Films that contain titanium: surface energy and work function

The table below lists the surface energy and work function of 7 films that contain titanium, calculated at the PBEsol level with GPAW.

\begin{tabular}{lrrrr}
\hline
crystal & crystal structure & film & surface energy (J/m²) & work function (eV) \\
\hline
TiWSi4(110) & F222 & 6.1 Å & 2.7 & 4.3 \\
TiGe2(010) & Fddd & 6.4 Å & 1.5 & 4.6 \\
Ti2Al3Co(110) & P4mm & 6.1 Å & 1.8 & 4.2 \\
Hf2TiC3(001) & Immm & 9.6 Å & 3.8 & 3.3 \\
TiVO4(010) & Cmmm & 13.0 Å & 0.4 & 5.3 \\
TiAs(11-20) & P6\_3/mmc & 3.6 Å & 1.2 & 4.9 \\
ZrTiC2(010) & Pmmn & 4.8 Å & 3.1 & 4.2 \\
\hline
\end{tabular}

At the top of the range for surface energy is Hf2TiC3(001), with 3.8 J/m². At the bottom is TiVO4(010), with 0.4 J/m². On the whole, crystals with a higher surface energy have a smaller work function. Compare TiWSi4(110) with Ti2Al3Co(110): surface energy 2.7 J/m² against 1.8 J/m², work function 4.3 eV against 4.2 eV. Here the higher surface energy comes with a larger work function, contrary to the tendency.